Band gap, density and basal-plane lattice thermal conductivity at 300 K for crystals that contain gallium

Listed: 6 crystals that contain gallium, with their band gap, density and basal-plane lattice thermal conductivity at 300 K from PBEsol calculations in the unnamed plane-wave code. With PBEsol, calculated band gaps tend to fall below measured values. The calculations say nothing about whether every one of these crystals can be made. Some have only been described on paper.

```json
[
  {"crystal": "Ga3Os (P4_2/mnm)", "band gap (eV)": 0.600, "density (g/cm³)": 9.39, "basal-plane lattice thermal conductivity at 300 K (W/(m K))": 6.77},
  {"crystal": "Zn2GaIn3O8 (R-3m)", "band gap (eV)": 1.403, "density (g/cm³)": 6.59, "basal-plane lattice thermal conductivity at 300 K (W/(m K))": 13.11},
  {"crystal": "Ga5InN6 (P3m1)", "band gap (eV)": 0.792, "density (g/cm³)": 6.30, "basal-plane lattice thermal conductivity at 300 K (W/(m K))": 110.16},
  {"crystal": "GaAgSe2 (I-42d)", "band gap (eV)": 0.229, "density (g/cm³)": 5.73, "basal-plane lattice thermal conductivity at 300 K (W/(m K))": 1.32},
  {"crystal": "Ga2In4Sb3As3 (P3m1)", "band gap (eV)": 0.000, "density (g/cm³)": 5.58, "basal-plane lattice thermal conductivity at 300 K (W/(m K))": 8.39},
  {"crystal": "AlGa2InAs4 (P3m1)", "band gap (eV)": 0.214, "density (g/cm³)": 5.02, "basal-plane lattice thermal conductivity at 300 K (W/(m K))": 18.52}
]
```

Band gap and density mostly rise together: a larger band gap usually means a higher density. Zn2GaIn3O8 and Ga3Os go against this. Zn2GaIn3O8 has the larger band gap (1.403 eV against 0.600 eV), yet its density is lower: 6.59 g/cm³ against 9.39 g/cm³. Of all entries, Ga3Os has the highest density and AlGa2InAs4 the lowest: 9.39 g/cm³ and 5.02 g/cm³.